# Computed mean nearest-neighbour distance and Debye temperature of selected crystals of three elements

For 8 crystals of three elements, the mean nearest-neighbour distance and Debye temperature given below were obtained from EAM calculations performed in LAMMPS.

\begin{tabular}{lrrr}
\hline
crystal & structure & mean nearest-neighbour distance (Å) & elastic Debye temperature (K) \\
\hline
TaW5Mo2 & Pm & 2.73 & 374.95 \\
Fe2Co5Ni & P4/mmm & 2.51 & 373.62 \\
Cu2AgPt & Pmm2 & 2.64 & 227.14 \\
Zr2FePd3 & R-3m & 2.75 & 333.98 \\
Fe6CoPt & Amm2 & 2.45 & 418.04 \\
Ti2Al5Pt & P2 & 2.82 & 326.59 \\
FeCo2Ni & Pmm2 & 2.50 & 381.96 \\
CoNi6Pt & Fm-3m & 2.51 & 388.01 \\
\hline
\end{tabular}

In most cases, the mean nearest-neighbour distance is smaller where the Debye temperature is higher. Zr2FePd3 and Cu2AgPt run counter to this trend. The Debye temperature is 333.98 K for Zr2FePd3 and 227.14 K for Cu2AgPt, whereas the mean nearest-neighbour distance is 2.75 Å and 2.64 Å, so that the mean nearest-neighbour distance of Zr2FePd3 is larger despite its higher Debye temperature. Ti2Al5Pt has the largest mean nearest-neighbour distance in the table (2.82 Å), and Fe6CoPt the smallest mean nearest-neighbour distance (2.45 Å).